Computed density and volume per atom in crystals that contain tantalum

The table below lists the density and volume per atom of 9 crystals that contain tantalum, which I calculated with PBEsol in VASP 6.6.1. The mean atomic mass was not a result of the calculations but followed from the formula. These results said nothing about whether each crystal can actually be made. Some of them exist only on paper.

| crystal | mean atomic mass (u) | density (g/cm³) | volume per atom (Å³) |
|---|---|---|---|
| TaAg3 (P4/mmm) | 126 | 12.22 | 17.147 |
| Zr3TaSi3Ge (Pm) | 76 | 7.50 | 16.921 |
| Ta3Re7 (P3m1) | 185 | 19.71 | 15.554 |
| Ta3Ni2Si (Fd-3m) | 115 | 13.49 | 14.122 |
| TaNbV2Si4 (Pmmm) | 61 | 7.19 | 14.085 |
| TaNbVCN2 (Amm2) | 61 | 9.47 | 10.657 |
| TaNbN2 (Pmmn) | 75 | 11.99 | 10.449 |
| TaNb3VN5 (Cm) | 58 | 9.42 | 10.236 |
| TaV3N4 (Pmm2) | 49 | 8.99 | 8.997 |

TaAg3 had the largest volume per atom in the table (17.147 Å³), and TaV3N4 had the smallest volume per atom (8.997 Å³). Crystals with a higher mean atomic mass mostly had a larger volume per atom as well.

One exception was TaNbN2: its mean atomic mass was higher than that of TaNbV2Si4 (75 u against 61 u), yet its volume per atom was smaller (10.449 Å³ against 14.085 Å³). Similar mean atomic mass did not mean similar volume per atom here: Zr3TaSi3Ge and TaNbN2 had 76 u and 75 u, but 16.921 Å³ and 10.449 Å³. Taking only the 4 crystals that contain nitrogen, I got a mean volume per atom of 10.085 Å³. The others gave a mean of 15.566 Å³.